**Minimum optical phonon frequency, maximum zone-centre phonon frequency without LO shift and mean nearest-neighbour distance in crystals that contain copper**

This table covers 7 crystals that contain copper. Its columns hold the minimum optical phonon frequency, maximum zone-centre phonon frequency without LO shift and mean nearest-neighbour distance, which we obtain from GAM calculations in VASP. Unlike the other columns, the mean atomic mass is not a calculated result but follows from the formula.

```json
[
  {"crystal": "AlCuS2", "structure": "P6_3/mmc", "min. optical phonon at Γ (cm⁻¹)": 28.1, "mean atomic mass (u)": 39, "max. phonon at Γ, no LO shift (cm⁻¹)": 462.98, "mean nearest-neighbour distance (Å)": 2.23},
  {"crystal": "In2CuAgS4", "structure": "I-4", "min. optical phonon at Γ (cm⁻¹)": 50.9, "mean atomic mass (u)": 66, "max. phonon at Γ, no LO shift (cm⁻¹)": 293.92, "mean nearest-neighbour distance (Å)": 2.47},
  {"crystal": "CuPN2", "structure": "I-42d", "min. optical phonon at Γ (cm⁻¹)": 95.1, "mean atomic mass (u)": 31, "max. phonon at Γ, no LO shift (cm⁻¹)": 1038.71, "mean nearest-neighbour distance (Å)": 1.78},
  {"crystal": "AlCuPt2", "structure": "I4/mmm", "min. optical phonon at Γ (cm⁻¹)": 109.4, "mean atomic mass (u)": 120, "max. phonon at Γ, no LO shift (cm⁻¹)": 308.72, "mean nearest-neighbour distance (Å)": 2.66},
  {"crystal": "AlCuPd2", "structure": "I4/mmm", "min. optical phonon at Γ (cm⁻¹)": 141.1, "mean atomic mass (u)": 76, "max. phonon at Γ, no LO shift (cm⁻¹)": 288.37, "mean nearest-neighbour distance (Å)": 2.65},
  {"crystal": "AlCuRu2", "structure": "Heusler", "min. optical phonon at Γ (cm⁻¹)": 171.3, "mean atomic mass (u)": 73, "max. phonon at Γ, no LO shift (cm⁻¹)": 352.78, "mean nearest-neighbour distance (Å)": 2.59},
  {"crystal": "TiCu", "structure": "P4/nmm", "min. optical phonon at Γ (cm⁻¹)": 191.0, "mean atomic mass (u)": 56, "max. phonon at Γ, no LO shift (cm⁻¹)": 310.60, "mean nearest-neighbour distance (Å)": 2.63}
]
```

- The maximum zone-centre phonon frequency without LO shift is highest for CuPN2 and lowest for AlCuPd2: 1038.71 cm⁻¹ against 288.37 cm⁻¹.
- Crystals with a higher maximum zone-centre phonon frequency without LO shift mostly have a lower mean atomic mass.
- The tendency fails for AlCuPt2 against In2CuAgS4: the maximum zone-centre phonon frequency without LO shift of AlCuPt2 is higher (308.72 cm⁻¹ versus 293.92 cm⁻¹), and still its mean atomic mass is higher (120 u versus 66 u).
- With a maximum zone-centre phonon frequency without LO shift of 308.72 cm⁻¹ for AlCuPt2 and 310.60 cm⁻¹ for TiCu, the two are close. Their mean atomic mass is not: 120 u and 56 u.